Calculated density and lattice parameter a of crystals with the rock-salt structure that contain selenium

We calculated the density and lattice parameter a of 10 crystals with the rock-salt structure that contain selenium. The calculations used PW91 and were run in GPAW 26.7.0. The formula alone gives the mean atomic mass. No calculation was needed for it.

```
crystal,density (g/cm³),mean atomic mass (u),a (Å)
CaSe,3.7,59.5,5.96
MgSe,4.1,51.6,5.50
SrSe,4.4,83.3,6.29
BaSe,4.9,108.2,6.66
GeSe,5.6,75.8,5.66
YSe,5.8,83.9,5.76
SnSe,5.9,98.8,6.05
ZnSe,6.2,72.2,5.36
LaSe,6.4,108.9,6.10
BiSe,8.2,144.0,6.16
```

- As a tendency, the mean atomic mass is higher in crystals whose lattice parameter a is larger.
- An exception to the trend: CaSe has a larger lattice parameter a than GeSe (5.96 Å against 5.66 Å), but a lower mean atomic mass (59.5 u against 75.8 u).
- SrSe and SnSe form one more exception. The lattice parameter a is larger for SrSe (6.29 Å) than for SnSe (6.05 Å). The mean atomic mass, however, is lower for SrSe. It is 83.3 u, compared with 98.8 u for SnSe.
- The lattice parameter a is largest for BaSe (6.66 Å) and smallest for ZnSe (5.36 Å).
- The series MgSe 5.50 Å, CaSe 5.96 Å, SrSe 6.29 Å, BaSe 6.66 Å replaces one element by the next one down its group. The lattice parameter a increases at every step.